The elastic constant C12 and mean nearest-neighbour distance shown here for 15 crystals of space group P3m1 were obtained by calculation, with PET-MAD-S 1.6 as the method and UPET as the program.

<table>
<tr><th>crystal</th><th>C12 (GPa)</th><th>mean nearest-neighbour distance (Å)</th></tr>
<tr><td>Na3Li3Sb2</td><td>23</td><td>2.92</td></tr>
<tr><td>Na4PBr2N</td><td>32</td><td>2.54</td></tr>
<tr><td>Cd3TeSeS</td><td>35</td><td>2.63</td></tr>
<tr><td>Na3Li3As2</td><td>35</td><td>2.74</td></tr>
<tr><td>Si3Ge4Pb</td><td>40</td><td>2.45</td></tr>
<tr><td>Na3Li3P2</td><td>40</td><td>2.67</td></tr>
<tr><td>Ga3In3AsP5</td><td>44</td><td>2.44</td></tr>
<tr><td>InAuSb2</td><td>44</td><td>2.71</td></tr>
<tr><td>Al2In4As3N3</td><td>67</td><td>2.21</td></tr>
<tr><td>Zr2Ta</td><td>90</td><td>2.91</td></tr>
<tr><td>Al6SbN5</td><td>96</td><td>1.96</td></tr>
<tr><td>TaWMo3P5</td><td>98</td><td>2.46</td></tr>
<tr><td>Zr2HfCN2</td><td>103</td><td>2.28</td></tr>
<tr><td>ZrHf3Nb2N6</td><td>134</td><td>2.23</td></tr>
<tr><td>NbMo3C2N2</td><td>156</td><td>2.17</td></tr>
</table>

- If we compare the elastic constant C12 with the mean nearest-neighbour distance, the one generally rises as the other falls, though not in every case.
- The tendency does not always hold. For Zr2Ta the elastic constant C12 is 90 GPa, for Na4PBr2N it is 32 GPa. The mean nearest-neighbour distance of Zr2Ta is 2.91 Å, which is larger than the 2.54 Å of Na4PBr2N.
- If we separate out the 4 crystals that contain sodium, their mean elastic constant C12 is 32 GPa, against 82 GPa for the rest.
- Of all the crystals listed, NbMo3C2N2 has the highest elastic constant C12 (156 GPa) and Na3Li3Sb2 the lowest (23 GPa).